For this report I calculated the minimum direct gap, electron affinity and ionisation energy of 16 films with (0001) faces with r2SCAN, using VASP 6.6.1, and the results are collected in the table. Before these calculations, I had relaxed the crystal structures with PBE.

| crystal | crystal structure | film | minimum direct gap (eV) | electron affinity (eV) | ionisation energy (eV) |
|---|---|---|---|---|---|
| NaLi2Bi(0001) | – | 8 Å, Na at the surface | 0.379 | 1.5 | 1.893 |
| Li2AgP(0001) | P6_3/mmc | 3.8 Å | 0.289 | 1.6 | 1.899 |
| Li3Bi(0001) | – | 8 Å, Li at the surface | 1.326 | 1.8 | 3.164 |
| Li3Sb(0001) | P6_3/mmc | 16.7 Å | 2.021 | 2.2 | 3.237 |
| Ge(0001) | P6_3/mmc | 13.3 Å, H-capped | 0.408 | 4.1 | 4.509 |
| SiGe(0001) | R-3m | 19.4 Å, H-capped | 1.207 | 3.7 | 4.718 |
| GeSn(0001) | R-3m | 7.2 Å, H-capped | 0.244 | 4.5 | 4.787 |
| Ge15Sb2N18(0001) | – | 8 Å, Sb at the surface | 0.890 | 4.5 | 5.350 |
| MgSiO3(0001) | R-3 | 9.2 Å | 4.886 | 0.7 | 5.405 |
| MgO(0001) | P6_3/mmc | 12.7 Å | 3.976 | 1.9 | 5.784 |
| Sn3N4(0001) | P6_3/m | 8.7 Å | 0.145 | 5.7 | 5.874 |
| Si3N4(0001) | P6_3/m | 5.9 Å | 2.693 | 3.7 | 6.396 |
| In2O3(0001) | R-3c | 9.8 Å | 1.798 | 4.9 | 6.697 |
| Si2SO3(0001) | – | 7 Å, S at the surface | 3.298 | 4.2 | 7.451 |
| GeO2(0001) | P3_221 | 7.7 Å | 3.190 | 5.5 | 8.645 |
| SiO2(0001) | P3_121 | 5.5 Å | 4.007 | 4.8 | 8.682 |

The electron affinity ranges from 0.7 eV for MgSiO3(0001) to 5.7 eV for Sn3N4(0001). As far as I can see, the electron affinity tends to be larger where the ionisation energy is higher, with some exceptions. An example that breaks the pattern is MgSiO3(0001) compared with Li3Sb(0001). Its ionisation energy (5.405 eV) is higher than that of Li3Sb(0001) (3.237 eV), and still its electron affinity (0.7 eV) is smaller than the 2.2 eV of Li3Sb(0001). A further exception in my data is MgO(0001) compared with Ge(0001). Although the ionisation energy of MgO(0001) is higher (5.784 eV, against 4.509 eV for Ge(0001)), its electron affinity is smaller, at 1.9 eV compared with 4.1 eV. The 4 crystals that contain lithium have a mean electron affinity of 1.8 eV, while the others have a mean of 4.0 eV. The ionisation energy is almost equal for MgO(0001) (5.784 eV) and Sn3N4(0001) (5.874 eV). Their electron affinity, however, differs clearly: 1.9 eV for MgO(0001) and 5.7 eV for Sn3N4(0001).